# Calculated band gap, static permittivity and electronic permittivity for crystals that contain sulfur

The table below lists the band gap, static permittivity and electronic permittivity of 6 crystals that contain sulfur, calculated with PBE in the unnamed code. The column for mean atomic mass came from the formula alone, not from the calculations.

```
crystal        structure  band gap (eV)  mean atomic mass (u)  static relative permittivity  electronic relative permittivity
Li4SO             P4/mmm          2.776                  12.6                         14.38                               3.6
CaS            rock salt          2.382                  36.1                         12.16                               5.0
Li8SO3             Pm-3m          3.304                  11.3                         10.82                               3.3
ZrP2S6            P4_2/m          1.536                  38.4                          9.36                               6.1
Mg3Zn3TeSe3S2       P31m          1.634                  58.1                          9.24                               5.9
NbCu3Se2S2          Cmm2          1.453                  63.2                          7.15                               6.9
```

There was no exception: listing the crystals by band gap listed them by electronic permittivity in reverse. Li8SO3 came out with the largest band gap, 3.304 eV, while NbCu3Se2S2 had the smallest band gap, 1.453 eV.